Calculated values (PBE, VASP 6.6.1) of the defect formation energy, outward shift of the neighbours and density of states near the Fermi level for 6 point defects in crystals that contain tantalum follow.

```
crystal   crystal structure                                              defect  defect formation energy (eV)  mean outward shift of neighbours (Å)  DOS within 0.4 eV of the Fermi level (states/eV per atom)
TaMoN2                P-3m1                 Ta-on-Mo antisite, cell of 36 atoms                          -1.2                                  0.00                                                      0.376
TaWC2                  Pmm2  C vacancy (next to 4 Ta and 2 W), cell of 31 atoms                           1.2                                  0.04                                                      0.498
TiTaSi2                Cmmm                        Ta vacancy, cell of 31 atoms                           1.6                                 -0.12                                                      0.593
TaNbCo4               F-43m                        Co vacancy, cell of 23 atoms                           2.1                                 -0.06                                                      1.553
Ta2NbSi6               C222                 Si-on-Ta antisite, cell of 36 atoms                           4.3                                  0.00                                                      0.327
TaNbCN                  P-6          Nb vacancy (3-fold site), cell of 35 atoms                           4.3                                  0.22                                                      0.297
```

Outward shift of the neighbours and density of states near the Fermi level tend to move in opposite directions in this table. The C vacancy in TaWC2 and the Si-on-Ta antisite in Ta2NbSi6 do not fit. The outward shift of the neighbours is larger for the C vacancy in TaWC2 (0.04 Å against 0.00 Å), while the density of states near the Fermi level of the C vacancy in TaWC2 is higher (0.498 states/eV per atom against 0.327 states/eV per atom). The largest outward shift of the neighbours in the table belongs to the Nb vacancy in TaNbCN (0.22 Å), the smallest to the Ta vacancy in TiTaSi2 (-0.12 Å). Convention: defects are neutral, and the reference for added or removed atoms is the pure elements.